Point defects in crystals that contain sodium: calculated defect formation energy and maximum shift of a host atom

For 10 point defects in crystals that contain sodium, we calculated the defect formation energy and maximum shift of a host atom with PBE, using VASP. The results are given below.

| crystal | crystal structure | defect | defect formation energy (eV) | max. shift of a host atom (Å) |
|---|---|---|---|---|
| Na2NbSbO6 | R3 | Sb-on-Nb antisite, cell of 40 atoms | 4.1 | 0.08 |
| NaGdO2 | I4_1/amd | O vacancy, cell of 31 atoms | 6.3 | 0.13 |
| NaMgAs | P4/nmm | Mg-on-Na antisite, −2.4% biaxial strain in the (001) plane, cell of 24 atoms | 1.1 | 0.14 |
| NaS | P-62m | Na vacancy (site 2 of 2), cell of 35 atoms | 0.6 | 0.19 |
| Na3Sc3Ag6As4P2 | P321 | P vacancy, cell of 35 atoms | 2.6 | 0.22 |
| Na3I2Cl | P-3m1 | Na vacancy (next to 3 Cl and 3 I), cell of 23 atoms | 3.4 | 0.23 |
| Na3BN2 | P2_1/c | Na vacancy (4-fold site), cell of 23 atoms | 2.3 | 0.41 |
| NaAlSi | Cmme | Na interstitial, −1% biaxial strain in the (110) plane, cell of 25 atoms | 1.2 | 0.41 |
| Na2Li4CdCl8 | I4/mmm | Cd-on-Na antisite, cell of 30 atoms | 3.6 | 0.73 |
| Na2MgSiO4 | Pc | Mg interstitial, cell of 33 atoms | 3.8 | 1.60 |

No systematic trend connects the defect formation energy with the maximum shift of a host atom in the table. Of the crystals in the table, the O vacancy in NaGdO2 has the highest defect formation energy (6.3 eV) and the Na vacancy in NaS the lowest defect formation energy (0.6 eV). Averaged over the 3 crystals that contain oxygen, the defect formation energy is 4.7 eV, against 2.1 eV for the other crystals.

All defects are treated as neutral, with energies given for atoms exchanged with the pure elements.